Here we look at 14 point defects in crystals that contain iron. Their change in volume per atom, maximum atomic spin moment and density of states near the Fermi level were calculated with PBEsol, using the unnamed plane-wave code, and are collected in the table.

| crystal | crystal structure | defect | change in volume (%) | max. spin moment of an atom (μB) | DOS within 0.4 eV of the Fermi level (states/eV per atom) |
|---|---|---|---|---|---|
| FePd3 | Cu3Au type | 12.5% Ni | −0.40 | 3.3 | 1.062 |
| GaFe3 | Cu3Au type | Sn-doped, −0.75% biaxial strain in the (001) plane, cell of 32 atoms | 1.52 | 2.3 | 0.631 |
| Fe3Ni4Pd3Pt2 | P2/m | 12.5% Cu | 0.23 | 3.1 | 0.919 |
| Fe7Co4Ni3 | P4/mmm | 7.14% Cu | −0.08 | 2.7 | 0.965 |
| FeCoB2 | I-4m2 | 25% Cu | 0.77 | 1.1 | 0.537 |
| In2FeS4 | spinel | Se-doped, cell of 28 atoms | 0.96 | 3.1 | 0.382 |
| YFe3 | R-3m | 3.7% Co | 0.17 | 2.0 | 1.035 |
| Sr2FeCuSO3 | P4/nmm | 25% Y | −2.90 | 2.8 | 0.299 |
| FeNi | Fmmm | 6.25% Cu | 0.24 | 2.6 | 0.966 |
| FeNi3 | I4/mmm | Au-doped, cell of 32 atoms | 2.14 | 2.8 | 0.961 |
| Fe2O3 | R-3c | Pb-doped, cell of 40 atoms | 7.48 | 3.3 | 0.750 |
| FeCoB | Ima2 | 12.5% C | −0.28 | 1.9 | 0.833 |
| FeGe2 | I4/mcm | As-doped, cell of 24 atoms | 0.17 | 1.2 | 0.604 |
| ZrFe4P2 | P4_2/mnm | As-doped, cell of 28 atoms | 2.03 | 1.1 | 1.030 |

Knowing the maximum atomic spin moment of a crystal here tells us little about its density of states near the Fermi level.